This table collects the density of states near the Fermi level, maximum atomic spin moment and degree of spin polarisation near the Fermi level of 7 crystals of space group P2/m. The values come from r2SCAN calculations carried out in VASP. All structures had been relaxed with PBEsol before these calculations.

\begin{tabular}{lrrr}
\hline
crystal & DOS within 0.2 eV of the Fermi level (states/eV per atom) & max. spin moment of an atom (μB) & degree of spin polarisation (\%) \\
\hline
Ni5Pd & 1.2 & 0.8 & 76.8 \\
CoNi & 0.9 & 1.9 & 72.0 \\
CoNi2Cu & 0.9 & 1.9 & 67.3 \\
FeCoPd2 & 0.7 & 3.2 & 62.0 \\
FeCoNiPd & 0.7 & 3.1 & 59.3 \\
CoCu5 & 0.5 & 1.8 & 39.3 \\
CoAgAu2Sn4 & 0.4 & 0.9 & 13.0 \\
\hline
\end{tabular}

Of all entries, Ni5Pd has the highest density of states near the Fermi level, at 1.2 states/eV per atom. CoAgAu2Sn4 has the lowest, at 0.4 states/eV per atom. Crystals with a higher density of states near the Fermi level tend to have a higher degree of spin polarisation near the Fermi level as well. For the 4 entries that contain nickel, the mean density of states near the Fermi level comes to 0.9 states/eV per atom. For the rest it is 0.5 states/eV per atom.